# Crystals of space group Cm that contain phosphorus and their lattice parameter b, mean nearest-neighbour distance, lattice parameter c and density

For 7 crystals of space group Cm that contain phosphorus, the lattice parameter b, mean nearest-neighbour distance, lattice parameter c and density were calculated with AM05. The program used was VASP. The table below shows the results.

| crystal | b (Å) | mean nearest-neighbour distance (Å) | c (Å) | density (g/cm³) |
|---|---|---|---|---|
| TaNbP4 | 3.236 | 2.44 | 7.4814 | 7.1 |
| Ga3InSb2AsP | 4.206 | 2.49 | 7.2796 | 5.3 |
| TaNbAsP | 3.373 | 2.53 | 6.7650 | 9.7 |
| Al3InSb2AsP | 4.225 | 2.50 | 7.3000 | 4.3 |
| Ta2AsP | 3.359 | 2.53 | 6.7463 | 12.0 |
| AlGa2InSb2AsP | 4.210 | 2.49 | 7.2851 | 5.0 |
| Nb2AsP | 3.380 | 2.54 | 6.7957 | 7.4 |

- The density and the lattice parameter c tend to move in opposite directions: a higher density usually goes with a smaller lattice parameter c.
- Compare TaNbP4 and AlGa2InSb2AsP. TaNbP4 has the higher density, 7.1 g/cm³ against 5.0 g/cm³. Its lattice parameter c, however, is larger: 7.4814 Å against 7.2851 Å.
- Averaged over the 3 crystals that contain indium, the lattice parameter c is 7.2882 Å. Averaged over the rest, it is 6.9471 Å.